Table of band gap and refractive index: crystals of space group Fm-3m

The table collects calculated band gap and refractive index for 7 crystals of space group Fm-3m. The method was PBEsol, and the program VASP 6.6.1.

| crystal | band gap (eV) | long-wavelength refractive index |
|---|---|---|
| Li2PtCl6 | 1.49 | 1.9 |
| Rb2SnCl6 | 2.45 | 1.7 |
| KLaZr2O6 | 2.64 | 2.3 |
| Sr2TaGaO6 | 3.93 | 2.1 |
| Cs2NaLuCl6 | 5.36 | 1.7 |
| K2CaMgF6 | 6.68 | 1.4 |
| CaHfF6 | 7.54 | 1.4 |

The largest band gap in the table belongs to CaHfF6, at 7.54 eV, and the smallest to Li2PtCl6, at 1.49 eV. By and large, the refractive index falls as the band gap rises in this table, so that a larger band gap usually means a lower refractive index. An exception is KLaZr2O6: its band gap is larger than that of Li2PtCl6 (2.64 eV against 1.49 eV), yet its refractive index is higher (2.3 against 1.9). The 3 crystals that contain chlorine have a mean band gap of 3.10 eV, the others one of 5.20 eV. With PBEsol, calculated band gaps usually come out smaller than measured ones.